### Gallium-doped crystals and their change in volume per atom and distance to the site's neighbours

Here we compare 19 gallium-doped crystals. For each, the table gives the change in volume per atom and distance to the site's neighbours. These were calculated with SevenNet-0, using SevenNet 0.13.0.

```
crystal,crystal structure,defect,change in volume (%),mean distance to neighbours (Å)
CaAg,Cmcm,"Ga-doped, cell of 24 atoms",-0.1,3.11
Au,I4/mmm,"Ga-doped, cell of 36 atoms",-0.1,2.92
Al4Ag3,R3m,"Ga-doped, cell of 28 atoms",0.4,2.90
CuAg2Sn,Pmn2_1,"Ga-doped, cell of 32 atoms",-1.3,2.86
Al10WMo,P312,"Ga-doped, cell of 48 atoms",0.1,2.82
MgCdTe2,R3m,"Ga-doped, +0.75% biaxial strain in the (0001) plane, cell of 28 atoms",-0.3,2.75
Ti2Si3Ge,C2,"Ga-doped, cell of 36 atoms",0.0,2.72
Fe3Co5Pt2,P4/mmm,"Ga-doped, cell of 40 atoms",2.9,2.45
Si9Ge,R3m,"Ga-doped, cell of 40 atoms",0.4,2.41
CdZnS2,P3m1,"Ga-doped, cell of 36 atoms",-1.2,2.34
HfSiC2,R3m,"Ga-doped, cell of 28 atoms",1.2,2.11
MgZnO2,R-3m,"Ga-doped, cell of 28 atoms",1.6,2.10
SiGeSn2C4,P-4m2,"Ga-doped, cell of 32 atoms",-1.2,2.08
In2CdO4,spinel,"Ga-doped, cell of 56 atoms",-1.1,2.06
Si5GeN8,R-3m,"Ga-doped, cell of 28 atoms",2.1,2.01
IrO2,P4_2/mnm,"Ga-doped, cell of 24 atoms",-0.7,2.00
MgCuO2,P2_1/m,"Ga-doped, cell of 32 atoms",0.1,1.96
GeFe2O4,spinel,"Ga-doped, cell of 28 atoms",-0.7,1.89
MgGeN2,P3m1,"Ga-doped, cell of 36 atoms",-0.1,1.85
```

- Of all crystals in the table, Ga-doped CaAg has the largest distance to the site's neighbours, at 3.11 Å. The smallest distance to the site's neighbours belongs to Ga-doped MgGeN2, at 1.85 Å.
- For these crystals, the distance to the site's neighbours and the change in volume per atom appear unrelated.
- The mean distance to the site's neighbours is 2.96 Å for the 3 crystals that contain silver. It is 2.28 Å for the others.